Listed below are 8 films that contain sodium with their work function and density of states near the Fermi level. All values were calculated with PBEsol, using VASP.

| crystal | crystal structure | film | work function (eV) | DOS within 0.2 eV of the Fermi level (states/eV per atom) |
|---|---|---|---|---|
| NaO2(010) | Pnnm | 8.3 Å | 4.812 | 1.163 |
| NaNiSe2(001) | C2/c | 7.3 Å | 4.734 | 0.704 |
| NaBi3(0001) | P6_3/mmc | 11.2 Å | 3.701 | 0.653 |
| Na2MgAlSi2(100) | – | 8 Å, Mg at the surface | 3.707 | 0.537 |
| NaLi4Ag2Pb(110) | – | 9 Å, Na at the surface | 2.767 | 0.383 |
| NaCr2Ag3O4(10-10) | – | 10 Å, Na at the surface | 3.004 | 0.347 |
| NaBi(110) | P4/mmm | 4.8 Å | 2.922 | 0.329 |
| NaMoO2(11-20) | R-3m | 7.1 Å | 2.484 | 0.238 |

Crystals with a larger work function mostly have a higher density of states near the Fermi level as well. Na2MgAlSi2(100) goes against this. Its work function is larger than that of NaBi3(0001) (3.707 eV against 3.701 eV), yet its density of states near the Fermi level is lower (0.537 states/eV per atom against 0.653 states/eV per atom). At the top of the range in density of states near the Fermi level stands NaO2(010), with 1.163 states/eV per atom. At the bottom stands NaMoO2(11-20), with 0.238 states/eV per atom. For NaO2(010) and NaNiSe2(001) the work function is nearly equal, 4.812 eV against 4.734 eV, whilst the density of states near the Fermi level is 1.163 states/eV per atom against 0.704 states/eV per atom.